The following entries cover 12 crystals that contain aluminium. Their densities of states near the Fermi level are calculated values, obtained with LDA in FLEUR. Structural relaxation had been carried out earlier with PBEsol. The column of mean atomic mass is fixed by the formula of each crystal and is not a computed result.

| crystal | DOS within 0.2 eV of the Fermi level (states/eV per atom) | mean atomic mass (u) |
|---|---|---|
| Al3S2 (R32) | 0.38 | 29 |
| TiAl (Pnma) | 0.64 | 37 |
| Al5Co3 (Im-3m) | 0.59 | 39 |
| Al2Cu (Cmmm) | 0.34 | 39 |
| BaAlAuH6 (F-43m) | 0.13 | 41 |
| Al3NiCu2 (P4/mmm) | 0.22 | 44 |
| Al3NiCu3 (Cm) | 0.24 | 47 |
| YAl2 (cubic Laves) | 0.60 | 48 |
| AlNi3 (Pmmn) | 1.19 | 51 |
| Al3InCu2 (Fmm2) | 0.35 | 54 |
| Zr3Al3PdRh2 (P-62m) | 0.51 | 74 |
| Al2Cu2Pt (R3m) | 0.38 | 75 |

At one end of the range stands AlNi3, with a density of states near the Fermi level of 1.19 states/eV per atom. At the other stands BaAlAuH6, with 0.13 states/eV per atom. Across the table, the mean atomic mass does not follow the density of states near the Fermi level in any evident way. A mean density of states near the Fermi level of 0.31 states/eV per atom is found for the 5 crystals that contain copper, and one of 0.58 states/eV per atom for the remainder.